### Minimum direct gap and mean nearest-neighbour distance of crystals that contain caesium

Here we have calculated the minimum direct gap and mean nearest-neighbour distance for 15 crystals that contain caesium, using r2SCAN as the method and the unnamed code as the program, and collected the results in a table. The values of mean atomic mass are not outcomes of the calculations but follow from the formula of each crystal.

| crystal | structure | mean atomic mass (u) | minimum direct gap (eV) | mean nearest-neighbour distance (Å) |
|---|---|---|---|---|
| CsP4F13 | I-4 | 28.0 | 5.1 | 1.73 |
| CsZnF3 | cubic perovskite | 51.1 | 5.3 | 2.28 |
| Cs2LiLaF6 | Fm-3m | 52.6 | 7.4 | 2.38 |
| CsLiTa2O6 | Fm-3m | 59.8 | 2.6 | 2.18 |
| CsCdF3 | cubic perovskite | 60.5 | 5.4 | 2.42 |
| Cs2InTlF6 | Fm-3m | 69.9 | 5.1 | 2.39 |
| CsRb4Ca2As3 | I4/mmm | 78.0 | 0.3 | 3.39 |
| CsCaBr3 | cubic perovskite | 82.5 | 5.5 | 3.09 |
| Cs2Sn2Br3Cl3 | Pmm2 | 84.9 | 1.1 | 2.96 |
| Cs2CuAuO2 | C2/m | 93.1 | 1.4 | 2.25 |
| Cs2O | R-3m | 93.9 | 1.9 | 2.85 |
| Cs2SnBr6 | Fm-3m | 96.0 | 1.8 | 2.91 |
| Cs2Pb2Br3Cl3 | P-4m2 | 102.6 | 2.2 | 3.12 |
| Cs2Se | P6_3/mmc | 114.9 | 2.5 | 3.65 |
| Cs3La3Si2I4 | Cc | 114.9 | 0.8 | 3.25 |

The mean atomic mass and the mean nearest-neighbour distance generally go up together here: where the mean atomic mass is higher, the mean nearest-neighbour distance is usually larger too. We should not expect the rule to hold for every pair. For Cs2SnBr6 and CsRb4Ca2As3, the mean atomic mass values are 96.0 u and 78.0 u, so Cs2SnBr6 has the higher one, but the mean nearest-neighbour distance values are 2.91 Å and 3.39 Å, and the mean nearest-neighbour distance of Cs2SnBr6 is smaller. Reading down the column, we find that the mean nearest-neighbour distance is largest for Cs2Se, at 3.65 Å, and smallest for CsP4F13, at 1.73 Å.